The table lists the mean nearest-neighbour distance and maximum zone-centre phonon frequency without LO shift of 9 crystals that contain zirconium, which we calculate with HSE06 in the unnamed plane-wave code.

| crystal | structure | mean nearest-neighbour distance (Å) | max. phonon at Γ, no LO shift (cm⁻¹) |
|---|---|---|---|
| Zr3C2 | P-3m1 | 2.27 | 579.25 |
| Zr2GaC | P6_3/mmc | 2.46 | 587.46 |
| ZrTa2SiC4 | P3m1 | 2.01 | 721.39 |
| ZrTaSi | P4/nmm | 2.74 | 361.48 |
| ZrCo | CsCl type | 2.81 | 196.55 |
| ZrWO4 | Pc | 2.04 | 716.71 |
| Zr3Ag | I4/mmm | 3.04 | 189.54 |
| ZrSn2 | Cmcm | 2.96 | 200.43 |
| ZrO | rock salt | 2.27 | 412.50 |

As a tendency, the table pairs a larger mean nearest-neighbour distance with a lower maximum zone-centre phonon frequency without LO shift. The tendency does not hold for Zr2GaC and ZrO. Although Zr2GaC has the larger mean nearest-neighbour distance of the two, 2.46 Å against 2.27 Å, its maximum zone-centre phonon frequency without LO shift of 587.46 cm⁻¹ is higher than the 412.50 cm⁻¹ of ZrO. ZrTa2SiC4 gives the smallest mean nearest-neighbour distance we find in this table, 2.01 Å, while Zr3Ag gives the largest mean nearest-neighbour distance, 3.04 Å.